We ran PBEsol calculations in SIESTA for 6 crystals of space group P6_222. The table shows the resulting band gaps. The structures used here come from an earlier relaxation with r2SCAN, which is another method. The mean atomic mass is taken from the formula. It is not a result of the calculations.

```
crystal  band gap (eV)  mean atomic mass (u)
CrSi2              0.3                 36.06
GeO2               3.1                 34.88
Mg2Ni              0.0                 35.77
WSi2               0.0                 80.00
VGe2               0.0                 65.40
SiO2               5.7                 20.03
```

Compare the band gap and mean atomic mass columns. Mostly, where the band gap is larger, the mean atomic mass is lower. Take CrSi2 and Mg2Ni. The band gap of CrSi2 is larger (0.3 eV vs. 0.0 eV), but its mean atomic mass is higher (36.06 u vs. 35.77 u). This goes against the trend.